## Calculated lattice parameter a, lattice parameter b, density of states near the Fermi level and net spin moment per atom of crystals of space group P2/m

The table below lists the lattice parameter a, lattice parameter b, density of states near the Fermi level and net spin moment per atom of 6 crystals of space group P2/m, which we calculate with rev-vdW-DF2 in VASP.

```
crystal    a (Å)  b (Å)  DOS within 0.2 eV of the Fermi level (states/eV per atom)  net moment per atom (μB)
MnSeS      5.635  3.346                                                        0.5                     0.902
NbFeSe2O2  5.410  3.159                                                        0.6                     0.510
CrPtTe4    5.585  3.992                                                        0.4                     0.453
TaCrTe4    6.423  3.730                                                        0.4                     0.423
VPtTe2S2   6.031  3.377                                                        0.5                     0.249
TaFeTe4    6.216  3.680                                                        0.5                     0.100
```

The table shows a general tendency for the lattice parameter a to decrease as the net spin moment per atom increases, although not in every case. Compared with NbFeSe2O2, MnSeS has a larger net spin moment per atom, 0.902 μB against 0.510 μB, but a lattice parameter a that is larger, 5.635 Å against 5.410 Å. The net spin moment per atom is largest for MnSeS, at 0.902 μB, and smallest for TaFeTe4, at 0.100 μB.